Density of states near the Fermi level, density and formation energy of crystals that contain ruthenium

Each row is one of 12 crystals that contain ruthenium. The columns give the density of states near the Fermi level, density and formation energy. These were calculated in SIESTA 5.4.2 with vdW-DF-cx.

| crystal | structure | DOS within 0.2 eV of the Fermi level (states/eV per atom) | density (g/cm³) | formation energy (eV/atom) |
|---|---|---|---|---|
| Sr2TiRuO6 | P4/mmm | 0.4 | 5.86 | −2.903 |
| BaSrRu2O6 | Amm2 | 0.7 | 6.88 | −1.984 |
| FeRuBi2O6 | C2/m | 0.7 | 9.16 | −1.140 |
| Al2RhRu | P4/mmm | 0.4 | 8.01 | −0.869 |
| TiRu | CsCl type | 0.3 | 8.67 | −0.793 |
| Al2NiRu | P4/mmm | 0.2 | 6.99 | −0.702 |
| YRu3Si2 | P6/mmm | 1.0 | 7.76 | −0.616 |
| Lu4Ag2AuRu | R-3m | 0.6 | 12.33 | −0.515 |
| IrRu | WC type | 0.9 | 17.64 | −0.036 |
| PtRu | P4/mmm | 1.4 | 17.25 | 0.075 |
| NiPdPtRu | Pmmm | 1.5 | 14.16 | 0.143 |
| Ni2Ru3 | P4/mmm | 1.3 | 11.31 | 0.165 |

The density and the formation energy tend to rise together. A higher density mostly goes with a higher formation energy. FeRuBi2O6 is an exception. Its density is higher than that of Al2NiRu (9.16 g/cm³ against 6.99 g/cm³). But its formation energy is lower: −1.140 eV/atom against −0.702 eV/atom. A further exception is IrRu compared with Ni2Ru3. The density of IrRu is higher, 17.64 g/cm³ compared with 11.31 g/cm³. Yet its formation energy, −0.036 eV/atom, is lower than the 0.165 eV/atom of Ni2Ru3. The density ranges from 5.86 g/cm³ for Sr2TiRuO6 to 17.64 g/cm³ for IrRu. Compare BaSrRu2O6 (density 6.88 g/cm³) with Al2NiRu (density 6.99 g/cm³). The density is nearly the same. The formation energy is not: −1.984 eV/atom against −0.702 eV/atom.